# Point defects in crystals that contain gallium: substitution energy and maximum gap near the Fermi level

The table below lists the substitution energy and maximum gap near the Fermi level of 8 point defects in crystals that contain gallium, calculated with PBEsol in Quantum ESPRESSO.

```
crystal      crystal structure                                                                defect  substitution energy (eV)  max. gap near the Fermi level (eV)
Ga2In2AsP3                 R3m                                            Si-doped, cell of 32 atoms                     1.327                               0.294
YZnGaO4                    R3m                                            Al-doped, cell of 28 atoms                    -2.273                               2.166
GaIn3P4                   Amm2  Sn-doped, −0.75% biaxial strain in the (001) plane, cell of 32 atoms                     1.222                               0.345
GaAgO2                    R-3m                                             S-doped, cell of 28 atoms                     2.702                               0.683
AlGaInP3                  P3m1                                            Hg-doped, cell of 36 atoms                     1.993                               0.850
Ga4As2PN                   I-4                                             O-doped, cell of 32 atoms                    -1.353                               0.226
Al2Ga4As3P3                 Pm                                            Si-doped, cell of 24 atoms                     1.894                               0.730
Ga3InN4                   P3m1                                            Cd-doped, cell of 32 atoms                     3.482                               0.573
```

No clear link between the substitution energy and the maximum gap near the Fermi level shows up in these results. The 4 crystals that contain indium have a mean substitution energy of 2.006 eV, the others one of 0.242 eV. Of all the crystals listed, Cd-doped Ga3InN4 comes out with the highest substitution energy (3.482 eV), while Al-doped YZnGaO4 has the lowest (-2.273 eV).